# Calculated effective electron mass and band gap of crystals that contain oxygen

For this entry we calculated the effective electron mass and band gap of 9 crystals that contain oxygen, using PBE as implemented in VASP. Keep in mind that the geometries were taken from a PBEsol relaxation done beforehand. The mean atomic mass column is taken from the formula, not from any of the runs. Whether all of these crystals can be made is not something these calculations reveal. Some of them exist only on paper.

| crystal | mean atomic mass (u) | electron mass (mₑ) | band gap (eV) |
|---|---|---|---|
| Hf2TiO6 (P-3m1) | 55.65 | 1.97 | 1.87 |
| PbZrO3 (Pnma) | 69.28 | 0.39 | 2.70 |
| BaSc2ZrO6 (P4/mmm) | 41.45 | 0.77 | 1.36 |
| Mg5Zn2O7 (C2/m) | 26.02 | 0.31 | 2.75 |
| Ba2HfTiO6 (Pmm2) | 59.70 | 1.79 | 2.41 |
| ZrAl2PbO6 (P4/mmm) | 44.84 | 0.71 | 1.89 |
| La3YAl4O12 (Im-3m) | 40.28 | 0.53 | 3.36 |
| Y3AlO6 (R3) | 38.97 | 0.57 | 4.69 |
| ZrGeO3 (Pnma) | 42.37 | 1.30 | 2.12 |

Of all the entries, Y3AlO6 has the largest band gap, at 4.69 eV, and BaSc2ZrO6 has the smallest, at 1.36 eV. On the whole, the band gap goes down as the effective electron mass goes up. Expect some exceptions. An exception to watch for is Ba2HfTiO6. Its effective electron mass of 1.79 mₑ is above the 0.77 mₑ of BaSc2ZrO6, and still its band gap (2.41 eV) is larger than that of BaSc2ZrO6 (1.36 eV). We see the same kind of break with Y3AlO6 and PbZrO3 too. For effective electron mass, Y3AlO6 has 0.57 mₑ and PbZrO3 has 0.39 mₑ, so the effective electron mass of Y3AlO6 is larger. For band gap, however, Y3AlO6 has 4.69 eV and PbZrO3 has 2.70 eV, which means the band gap of Y3AlO6 is larger. If we take only the 3 crystals that contain aluminium, the band gap averages 3.31 eV. Over the remaining crystals it averages 2.20 eV.